### Table of outward shift of the neighbours, maximum shift of a host atom and defect formation energy: point defects in crystals that contain oxygen

This table holds outward shift of the neighbours, maximum shift of a host atom and defect formation energy of 17 point defects in crystals that contain oxygen. Each value is a PBE result from VASP 6.6.1.

| crystal | crystal structure | defect | mean outward shift of neighbours (Å) | max. shift of a host atom (Å) | defect formation energy (eV) |
|---|---|---|---|---|---|
| Ta2O5 | Pbam | O vacancy (site 2 of 3), cell of 27 atoms | 0.8 | 1.248 | 5.94 |
| WMoO6 | P4mm | O vacancy (next to 1 W), cell of 31 atoms | 0.5 | 0.471 | 3.16 |
| Na2TaNbO6 | R-3 | Na-on-Nb antisite, cell of 40 atoms | 0.2 | 0.376 | 13.20 |
| Al3GaO6 | Cm | Al vacancy (site 2 of 3), cell of 29 atoms | 0.2 | 0.368 | 12.02 |
| Li2NbSbO6 | R3 | Li-on-Nb antisite, cell of 40 atoms | 0.1 | 0.360 | 11.65 |
| LaGa2BiO6 | R3 | Ga vacancy (site 1 of 2), cell of 29 atoms | 0.2 | 0.353 | 6.41 |
| In2CdO4 | spinel | O vacancy, cell of 27 atoms | −0.1 | 0.336 | 3.53 |
| MgZnO2 | P3m1 | Mg vacancy (site 3 of 3), cell of 35 atoms | 0.3 | 0.264 | 8.18 |
| AlGa3O6 | R3 | Al vacancy, cell of 39 atoms | 0.2 | 0.256 | 11.76 |
| SnSiO4 | P-42_1m | Sn-on-Si antisite, cell of 24 atoms | 0.2 | 0.229 | 3.40 |
| Zr3TiO8 | I-42m | O vacancy (4-fold site), cell of 23 atoms | −0.1 | 0.215 | 5.52 |
| ZrHfTi2O8 | Pm | O vacancy (site 1 of 8), cell of 23 atoms | 0.0 | 0.162 | 6.29 |
| SiGeO4 | C222_1 | Ge-on-Si antisite, cell of 24 atoms | 0.1 | 0.146 | 3.53 |
| ScInCu2O4 | P-3m1 | Sc-on-Cu antisite, −1% biaxial strain in the (0001) plane, cell of 32 atoms | 0.1 | 0.123 | −1.49 |
| AlInCu2O4 | P-3m1 | Cu vacancy, cell of 31 atoms | 0.1 | 0.092 | 1.08 |
| ZrHf3O8 | Amm2 | O vacancy (site 5 of 6), cell of 23 atoms | −0.1 | 0.087 | 6.14 |
| InCuO2 | R-3m | Cu-on-In antisite, −2% biaxial strain in the (0001) plane, cell of 28 atoms | −0.1 | 0.083 | 2.61 |

Of all entries, the O vacancy in Ta2O5 shows the largest maximum shift of a host atom (1.248 Å) and the Cu-on-In antisite in InCuO2 the smallest (0.083 Å). As a rule, where the outward shift of the neighbours is larger, the maximum shift of a host atom is larger too. Against the trend, the Ge-on-Si antisite in SiGeO4 has a larger outward shift of the neighbours than the O vacancy in In2CdO4, 0.1 Å against −0.1 Å, and a maximum shift of a host atom that is smaller, 0.146 Å against 0.336 Å. Neutral defects only. Exchanged atoms come from or go to the pure elements.